Listed here are 13 films that contain silicon together with their surface energy and mean nearest-neighbour distance, as calculated in UPET at the PET-OMAD-S level.

```
crystal	crystal structure	film	surface energy (J/m²)	mean nearest-neighbour distance (Å)
ZnSiSb2(11-20)	R3m	4.3 Å	0.456	2.52
Si2Ge5C(11-20)	P3m1	3.8 Å	0.782	2.16
CdSiP2(110)	I-42d	18.0 Å	0.808	2.31
SrSi2(001)	P4_132	4.9 Å	0.832	2.62
BaPtSi3(100)	I4mm	8.8 Å	0.892	2.59
TiPtSiGe(100)	Pmn2_1	5.5 Å	1.606	2.47
TiSi(100)	Cmmm	9.1 Å	1.660	2.62
TiSiGe(001)	C2/c	4.3 Å	1.681	2.48
Pd2Si(10-10)	P-62m	16.8 Å	1.692	2.43
WMo2Si6(001)	C222	13.1 Å	1.829	2.50
TiSiC2(10-10)	P6_3mc	5.6 Å	1.871	1.89
WSiO4(100)	Cmmm	9.5 Å	1.910	1.81
HfMoSi(001)	Pnma	4.1 Å	2.585	2.56
```

The surface energy shows no obvious dependence on the mean nearest-neighbour distance across the table. Although the mean nearest-neighbour distance is nearly equal for BaPtSi3(100) and HfMoSi(001) (2.59 Å against 2.56 Å), their surface energy differs markedly: 0.892 J/m² against 2.585 J/m². Of the crystals listed, HfMoSi(001) has the highest surface energy (2.585 J/m²) and ZnSiSb2(11-20) the lowest (0.456 J/m²).